### Volumes per atom in a set of crystals of three elements

Below are the volumes per atom of 9 crystals of three elements. They were calculated with vdW-DF-cx+U. The program was VASP 6.6.1. The formula of each crystal gives its mean atomic mass. No calculation is involved in that value.

```
crystal          mean atomic mass (u)  volume per atom (Å³)
KLuTe2 (R-3m)                   117.3                  33.5
KGdTe2 (R-3m)                   112.9                  35.3
ZnCdTe2 (R3m)                   108.2                  31.1
ZrW2O8 (P-3m1)                   53.4                  16.2
ZnCdO2 (R3m)                     52.4                  13.3
ZrMo2O8 (P-3m1)                  37.4                  16.3
MgZnO2 (Cmmm)                    30.4                  12.1
CaCO3 (R-3c)                     20.0                  12.3
MgCO3 (R-3c)                     16.9                   9.3
```

As a rule, a larger volume per atom goes with a higher mean atomic mass in this table. KGdTe2 and KLuTe2 go against this tendency. The volume per atom of KGdTe2 is larger, at 35.3 Å³ against 33.5 Å³. Yet its mean atomic mass is lower, at 112.9 u against 117.3 u.